**Table of lattice parameter c, minimum direct gap, mean nearest-neighbour distance and formation energy for a set of crystals with the wurtzite structure**

Calculations with revPBE in SIESTA have now been completed for 6 crystals with the wurtzite structure, and the table presents the resulting lattice parameter c, minimum direct gap, mean nearest-neighbour distance and formation energy.

| crystal | c (Å) | minimum direct gap (eV) | mean nearest-neighbour distance (Å) | formation energy (eV/atom) |
|---|---|---|---|---|
| SiC | 5.10 | 3.94 | 1.902 | -0.2225 |
| GaN | 5.29 | 1.65 | 1.986 | -0.4712 |
| BeSe | 6.08 | 4.28 | 2.247 | -0.7111 |
| ZnS | 6.40 | 2.24 | 2.396 | -0.7279 |
| BeTe | 6.64 | 3.46 | 2.452 | -0.2546 |
| SiSn | 7.11 | 0.15 | 2.650 | 0.1648 |

The largest lattice parameter c in the table belongs to SiSn (7.11 Å), the smallest to SiC (5.10 Å). Ordering the crystals by lattice parameter c reproduces their order by mean nearest-neighbour distance in every position.